## Calculated change in volume per atom and distance to the site's neighbours for point defects in crystals that contain oxygen

PBEsol calculations with Quantum ESPRESSO were performed for 12 point defects in crystals that contain oxygen, and the resulting change in volume per atom and distance to the site's neighbours are given in the table.

```
crystal,crystal structure,defect,change in volume (%),mean distance to neighbours (Å)
TiSiO4,F-43m,25% F,7.6,1.8653
Al2O3,R-3c,"Cl-doped, cell of 40 atoms",5.6,2.2296
InGaZnO4,R3m,"Sb-doped, cell of 28 atoms",4.8,2.1935
NaNbO3,R3c,16.7% N,2.0,2.0209
GeO2,P4_2/mnm,"Ti-doped, cell of 24 atoms",1.4,1.9383
BaCO3,C2/m,25% B,1.3,1.3659
TiSi2GeO8,Pm,"Ga-doped, cell of 48 atoms",0.6,1.9444
IrO2,Pa-3,"N-doped, cell of 24 atoms",-0.1,1.9368
Zn3CdO4,P3m1,"Cu-doped, cell of 32 atoms",-0.3,1.9822
CdCoO2,R-3m,14.3% Ga,-0.5,2.0223
ScAl2InO6,R3,12.5% Si,-0.7,1.8168
Ag2O,P4_2/nnm,"25% N, −0.8% biaxial strain in the (001) plane",-1.8,1.9968
```

Among the crystals listed, TiSiO4 with 25% F exhibits the largest change in volume per atom, at 7.6 %, while Ag2O with 25% N exhibits the smallest, at -1.8 %. No clear relation between distance to the site's neighbours and change in volume per atom is apparent in this set. NaNbO3 with 16.7% N and Ag2O with 25% N have nearly the same distance to the site's neighbours (2.0209 Å and 1.9968 Å) but clearly different changes in volume per atom (2.0 % and -1.8 %).